Table of maximum atomic spin moment and gap between filled and empty levels for point defects in crystals that contain boron

The table lists maximum atomic spin moment and gap between filled and empty levels for 12 point defects in crystals that contain boron, calculated at the LDA level with CP2K. Structures used here come from an earlier relaxation with PBEsol.

| crystal | crystal structure | defect | max. spin moment of an atom (μB) | gap between filled and empty levels (eV) |
|---|---|---|---|---|
| BN | – | Ge-doped, sheet, cell of 32 atoms | 0.75 | 0.498 |
| B3SbAsP | P3m1 | As vacancy, cell of 23 atoms | 0.77 | 0.438 |
| K3Na3B2S6 | P-1 | Sb-doped, cell of 28 atoms | 0.82 | 0.292 |
| B3PN2 | Cm | O-doped, cell of 36 atoms | 0.70 | 0.273 |
| AlGa2BN4 | Pm | B vacancy, cell of 31 atoms | 0.69 | 0.093 |
| AlBN2 | C222 | C-doped, +3% biaxial strain in the (110) plane, cell of 32 atoms | 0.35 | 0.046 |
| AlB3N4 | Amm2 | N vacancy (next to 4 B), cell of 47 atoms | 0.43 | 0.025 |
| Al3GaB2N6 | Cm | Sn-doped, cell of 36 atoms | 0.39 | 0.000 |
| ScBO3 | R-3c | 12.5% Sn | 0.58 | 0.000 |
| B2SbAs | R3m | As vacancy, cell of 27 atoms | 0.33 | 0.000 |
| Al3B5N8 | Cm | S-doped, cell of 32 atoms | 0.44 | 0.000 |
| MgTiB2O6 | R-3 | B vacancy, cell of 39 atoms | 0.63 | 0.000 |

Crystals with a larger maximum atomic spin moment mostly have a larger gap between filled and empty levels as well, though not without exception. ScBO3 with 12.5% Sn and C-doped AlBN2 go against this tendency: ScBO3 with 12.5% Sn has the larger maximum atomic spin moment (0.58 μB against 0.35 μB), yet its gap between filled and empty levels is smaller (0.000 eV against 0.046 eV).